A survey of band gap and effective hole mass in crystals of space group Cm that contain sulfur

This table gathers the band gap and effective hole mass of 7 crystals of space group Cm that contain sulfur, all computed at the r2SCAN level with VASP. Before these calculations, the structures were relaxed with a different method, PBE+D3(BJ).

```
crystal      band gap (eV)  hole mass (mₑ)
WMoSeS3               0.94             0.7
Mo4SeS7               0.85             0.7
Zr2Hf2Se3S5           0.72             0.5
ZrHf2Se3S3            0.75             0.3
WMoSe2S2              0.91             0.7
Sb4Te3S3              0.36             0.1
Hf5Se4S6              0.77             0.6
```

There is a general tendency for the band gap to be larger where the effective hole mass is larger. The tendency does not hold everywhere. For Zr2Hf2Se3S5, the effective hole mass is 0.5 mₑ, above the 0.3 mₑ of ZrHf2Se3S3, but the band gap of Zr2Hf2Se3S5, 0.72 eV, is smaller than that of ZrHf2Se3S3, 0.75 eV. Averaged over the 3 crystals that contain molybdenum, the band gap is 0.90 eV. For the remainder, the average is 0.65 eV. Of all the entries, WMoSeS3 shows the largest band gap and Sb4Te3S3 the smallest: 0.94 eV against 0.36 eV.